The table below lists the lattice parameters a of 10 crystals of the CdI2 type, as calculated with r2SCAN+rVV10 in the unnamed code. The column with the mean atomic mass requires no calculation, since it is determined by the formula alone.

| crystal | mean atomic mass (u) | a (Å) |
|---|---|---|
| NiTe2 | 104.6 | 3.849 |
| TiTe2 | 101.0 | 3.784 |
| ZrS2 | 51.8 | 3.674 |
| PbO2 | 79.7 | 3.372 |
| SnSe2 | 92.2 | 3.826 |
| HfH2 | 60.2 | 3.066 |
| PtS2 | 86.4 | 3.552 |
| PtSe2 | 117.7 | 3.731 |
| HfS2 | 80.9 | 3.631 |
| TiS2 | 37.3 | 3.410 |

In general, a larger lattice parameter a goes together with a higher mean atomic mass. Compare ZrS2 with PbO2. The lattice parameter a is larger for ZrS2 (3.674 Å, against 3.372 Å), while the mean atomic mass of ZrS2 is lower (51.8 u, against 79.7 u).

A further exception is found when SnSe2 is compared with PtSe2: SnSe2 has the larger lattice parameter a (3.826 Å against 3.731 Å), yet its mean atomic mass is lower than that of PtSe2 (92.2 u against 117.7 u). The lattice parameter a is largest for NiTe2, at 3.849 Å, and smallest for HfH2, at 3.066 Å. The lattice parameter a does not change in one direction along the series TiS2 3.410 Å, ZrS2 3.674 Å, HfS2 3.631 Å, although only one element is replaced by the next one down its group.